### Calculated density of states near the Fermi level and distance to the site's neighbours for point defects in crystals that contain silicon

For 6 point defects in crystals that contain silicon, density of states near the Fermi level and distance to the site's neighbours were computed with rev-vdW-DF2, using CP2K, and are collected below.

| crystal | crystal structure | defect | DOS within 0.4 eV of the Fermi level (states/eV per atom) | mean distance to neighbours (Å) |
|---|---|---|---|---|
| YTiSi | P4/nmm | 25% V | 1.04 | 2.734 |
| WMoSi3Ge | P4mm | 16.7% Zn, +2% biaxial strain in the (001) plane | 0.37 | 2.712 |
| ZrSi2 | Cmcm | Nb-doped, cell of 30 atoms | 0.29 | 2.779 |
| PtSi | Pnma | 12.5% Ag | 0.28 | 2.730 |
| Si5Sn | P-3m1 | 2.5% P | 0.11 | 2.421 |
| Si3C | P-4m2 | P-doped, +1.2% biaxial strain in the (001) plane, cell of 32 atoms | 0.09 | 2.270 |

Sorting by distance to the site's neighbours roughly sorts by density of states near the Fermi level as well, with a larger distance to the site's neighbours usually meaning a higher density of states near the Fermi level. An exception is Nb-doped ZrSi2 against YTiSi with 25% V. Its distance to the site's neighbours is larger (2.779 Å against 2.734 Å), yet its density of states near the Fermi level is lower (0.29 states/eV per atom against 1.04 states/eV per atom).